What follows is a table of 16 crystals that contain zinc together with their elastic constant C44, Poisson's ratio and elastic constant C12, each value calculated with LDA in CP2K.

\begin{tabular}{lrrr}
\hline
crystal & C44 (GPa) & Poisson's ratio & C12 (GPa) \\
\hline
ZnSeO4 (I4\_1/a) & 29 & 0.32 & 117.8 \\
ZnNiSn2 (P-3m1) & 50 & 0.31 & 77.8 \\
Zn2Ge (antifluorite) & 18 & 0.42 & 72.5 \\
Zn2CdS3 (P3m1) & 24 & 0.34 & 54.3 \\
ZnPbP2 (I-42d) & 52 & 0.26 & 54.3 \\
ZnCd2S3 (P3m1) & 19 & 0.36 & 51.0 \\
Zn4TeSe3 (P3m1) & 24 & 0.31 & 49.3 \\
ZnCdSe2 (P3m1) & 18 & 0.34 & 48.1 \\
LaZn (CsCl type) & 37 & 0.29 & 44.9 \\
ZnGeSb2 (I-42d) & 39 & 0.26 & 41.4 \\
ZnSnSb2 (I-42d) & 34 & 0.27 & 38.8 \\
Zn2CdSeS2 (I-4m2) & 38 & 0.33 & 38.7 \\
HgZnTe2 (R3m) & 17 & 0.33 & 35.9 \\
ZnCdTe2 (R3m) & 17 & 0.32 & 34.8 \\
MgZnTe2 (R3m) & 14 & 0.32 & 31.6 \\
Zn2TeSe (P-4m2) & 38 & 0.30 & 29.7 \\
\hline
\end{tabular}

In general, a higher elastic constant C44 goes along with a lower Poisson's ratio in these crystals, with some exceptions. The comparison between ZnCd2S3 and MgZnTe2 departs from this pattern, since ZnCd2S3 has the higher elastic constant C44, 19 GPa against 14 GPa, while its Poisson's ratio is higher, 0.36 against 0.32. Another case that does not follow the tendency involves Zn2CdSeS2 and Zn4TeSe3. The elastic constant C44 of Zn2CdSeS2 is higher (38 GPa against 24 GPa), but its Poisson's ratio of 0.33 is higher than that of Zn4TeSe3, which is 0.31.